# Table of outward shift of the neighbours and defect formation energy for point defects in crystals that contain germanium

Each row gives outward shift of the neighbours and defect formation energy for one of 6 point defects in crystals that contain germanium. The numbers were calculated with PBEsol, using GPAW.

\begin{tabular}{lrrrr}
\hline
crystal & crystal structure & defect & mean outward shift of neighbours (Å) & defect formation energy (eV) \\
\hline
Si7Ge5 & Cm & Ge vacancy (site 5 of 5), cell of 35 atoms & -0.607 & 2.72 \\
Ge5Sn & Cm & Sn vacancy (site 2 of 2), cell of 35 atoms & -0.522 & 2.15 \\
SiGe & Imm2 & Ge vacancy (next to 2 Ge and 2 Si), cell of 29 atoms & -0.347 & 3.21 \\
Si13Ge3 & Cm & Si vacancy (site 12 of 13), cell of 31 atoms & -0.208 & 2.95 \\
TiSiGe & F222 & Ti vacancy (next to 4 Ge and 6 Si), cell of 35 atoms & -0.031 & 3.66 \\
Si2GeN4 & Cc & Si vacancy (site 1 of 2), cell of 27 atoms & 0.083 & 10.66 \\
\hline
\end{tabular}

On the whole, the outward shift of the neighbours is larger in crystals whose defect formation energy is higher. The Ge vacancy in Si7Ge5 and the Sn vacancy in Ge5Sn go against this tendency. The Ge vacancy in Si7Ge5 has the higher defect formation energy (2.72 eV against 2.15 eV), but its outward shift of the neighbours is smaller (-0.607 Å against -0.522 Å). The defect formation energy ranges from 2.15 eV for the Sn vacancy in Ge5Sn to 10.66 eV for the Si vacancy in Si2GeN4. We treat the defects as neutral. Defect energies refer to exchange of atoms with the pure elements.